Below are the density of states near the Fermi level and maximum atomic spin moment of 13 point defects in crystals that contain iron. They were calculated with WC. The program was GPAW. All structures had already been relaxed with PBEsol. This is a different method from the one used for the values.

```
crystal    crystal structure                                     defect  DOS within 0.4 eV of the Fermi level (states/eV per atom)  max. spin moment of an atom (μB)
GeFe2O4               spinel               Ge vacancy, cell of 27 atoms                                                        0.7                             3.550
InFe3C                 Pm-3m                                     25% Al                                                        1.0                             1.071
AlFeCo2              Heusler                 Ga-doped, cell of 32 atoms                                                        0.5                             2.645
Fe3O4                  Fd-3m                 Mn-doped, cell of 28 atoms                                                        0.8                             3.971
Fe2NiPd               P4/mmm                                     25% Co                                                        0.9                             2.690
Fe2P                   P-62m  P vacancy (site 2 of 2), cell of 26 atoms                                                        1.0                             2.232
Ba2NbFeO6             P4/mmm                                     25% La                                                        0.3                             3.280
Fe3Co2Ni7               Pmmm                                   14.3% Au                                                        0.9                             2.773
SrLiFeO3                P2/m                                    16.7% F                                                        0.3                             2.222
LiFeAs                P4/nmm               Fe vacancy, cell of 23 atoms                                                        0.6                             1.228
CrFeB4                 P-6m2                 Mn-doped, cell of 24 atoms                                                        0.5                             0.000
FeNiPdPt                Pmmm                                     25% Ga                                                        0.8                             3.053
TiFe2BiO6                 R3                 Pb-doped, cell of 40 atoms                                                        0.3                             3.791
```

Knowing the maximum atomic spin moment of a crystal here says little about its density of states near the Fermi level. Mn-doped Fe3O4 has the largest maximum atomic spin moment in the table, at 3.971 μB. Mn-doped CrFeB4 has the smallest, at 0.000 μB.